## Exercise: comparing defect formation energy, outward shift of the neighbours and maximum shift of a host atom across magnesium vacancies

Here are 12 magnesium vacancies together with their defect formation energy, outward shift of the neighbours and maximum shift of a host atom. These values are calculated, not measured: the method is MACE-MPA-0, and the program is MACE 0.3.16.

<table>
<tr><th>crystal</th><th>crystal structure</th><th>defect</th><th>defect formation energy (eV)</th><th>mean outward shift of neighbours (Å)</th><th>max. shift of a host atom (Å)</th></tr>
<tr><td>Mg2PtSi</td><td>P6_3/mmc</td><td>Mg vacancy, cell of 31 atoms</td><td>-0.1</td><td>-0.18</td><td>0.575</td></tr>
<tr><td>KMgH3</td><td>cubic perovskite</td><td>Mg vacancy, cell of 39 atoms</td><td>3.2</td><td>0.22</td><td>0.218</td></tr>
<tr><td>Mg5Te3Se2</td><td>C2/m</td><td>Mg vacancy (site 3 of 3), cell of 39 atoms</td><td>2.2</td><td>0.10</td><td>0.123</td></tr>
<tr><td>MgZn4O5</td><td>R-3m</td><td>Mg vacancy, cell of 39 atoms</td><td>5.5</td><td>0.13</td><td>0.141</td></tr>
<tr><td>MgZn3O4</td><td>Amm2</td><td>Mg vacancy, cell of 31 atoms</td><td>6.5</td><td>0.23</td><td>0.336</td></tr>
<tr><td>MgSc2O4</td><td>spinel</td><td>Mg vacancy, cell of 27 atoms</td><td>8.0</td><td>0.15</td><td>0.149</td></tr>
<tr><td>Mg2P2O7</td><td>C2/m</td><td>Mg vacancy, cell of 32 atoms</td><td>8.5</td><td>0.38</td><td>0.767</td></tr>
<tr><td>MgRuSn4</td><td>I4/mcm</td><td>Mg vacancy, cell of 23 atoms</td><td>0.6</td><td>-0.07</td><td>0.113</td></tr>
<tr><td>Mg3ZnO4</td><td>Pmmm</td><td>Mg vacancy (site 1 of 2), cell of 31 atoms</td><td>6.0</td><td>0.12</td><td>0.120</td></tr>
<tr><td>MgZnO2</td><td>R-3m</td><td>Mg vacancy, +2.4% biaxial strain in the (0001) plane, cell of 27 atoms</td><td>6.0</td><td>0.19</td><td>0.197</td></tr>
<tr><td>MgGa2GeN4</td><td>I-4</td><td>Mg vacancy, cell of 39 atoms</td><td>5.3</td><td>0.08</td><td>0.080</td></tr>
<tr><td>MgZn2Te3</td><td>Cm</td><td>Mg vacancy (site 1 of 2), cell of 35 atoms</td><td>2.8</td><td>-0.21</td><td>0.236</td></tr>
</table>

As a rule, defect formation energy and outward shift of the neighbours move together in this table. A higher defect formation energy tends to come with a larger outward shift of the neighbours, though not in every case. An exception appears with the Mg vacancy in Mg3ZnO4 and the Mg vacancy in KMgH3. Although the Mg vacancy in Mg3ZnO4 has the higher defect formation energy (6.0 eV against 3.2 eV), its outward shift of the neighbours of 0.12 Å is smaller than the 0.22 Å of the Mg vacancy in KMgH3.

The defect energies are for neutral defects, with atoms exchanged with the pure elements.